For this table we calculated the density and maximum zone-centre phonon frequency without LO shift of 15 crystals of space group R3m, using MACE-MPA-0 as implemented in MACE. Keep in mind that the mean atomic mass comes from the chemical formula, not from the calculations.

| crystal | mean atomic mass (u) | density (g/cm³) | max. phonon at Γ, no LO shift (cm⁻¹) |
|---|---|---|---|
| Sr4GeTe4Se | 101.2 | 4.87 | 162.16 |
| CoCu2Ag3Sn2 | 93.4 | 9.18 | 167.68 |
| Hg2AsCl | 127.9 | 6.71 | 185.61 |
| Y2Pt2SbP | 120.1 | 8.89 | 217.55 |
| Ti2CoCuSb2 | 77.0 | 7.29 | 237.60 |
| AlCu2Ag2 | 74.0 | 8.07 | 259.28 |
| TaCuWMo3 | 119.4 | 12.56 | 293.84 |
| SrNb3S6 | 55.9 | 4.63 | 357.42 |
| GaBAs2 | 57.6 | 5.09 | 383.00 |
| MgO | 20.2 | 2.76 | 606.09 |
| Ti5AlRuC3 | 40.3 | 5.28 | 658.99 |
| LuGaO3 | 58.5 | 7.50 | 677.57 |
| CdSiN2 | 42.1 | 5.56 | 978.98 |
| ZrAlAg2BO6 | 40.1 | 5.03 | 1101.12 |
| PbCO3 | 53.4 | 6.32 | 1336.14 |

Crystals with a higher maximum zone-centre phonon frequency without LO shift tend to have a lower mean atomic mass, though not in every case. The trend does not hold for PbCO3 and MgO. PbCO3 has a higher maximum zone-centre phonon frequency without LO shift than MgO (1336.14 cm⁻¹ and 606.09 cm⁻¹). Its mean atomic mass of 53.4 u is still higher than the 20.2 u of MgO. The same happens with Hg2AsCl and Sr4GeTe4Se. Although Hg2AsCl has a higher maximum zone-centre phonon frequency without LO shift than Sr4GeTe4Se (185.61 cm⁻¹ versus 162.16 cm⁻¹), its mean atomic mass of 127.9 u is higher than that of Sr4GeTe4Se, which is 101.2 u. Of the crystals in the table, 4 contain oxygen. Their mean maximum zone-centre phonon frequency without LO shift is 930.23 cm⁻¹, while the rest average 354.74 cm⁻¹. If you sort by maximum zone-centre phonon frequency without LO shift, PbCO3 comes out on top with 1336.14 cm⁻¹, while Sr4GeTe4Se sits at the bottom with 162.16 cm⁻¹.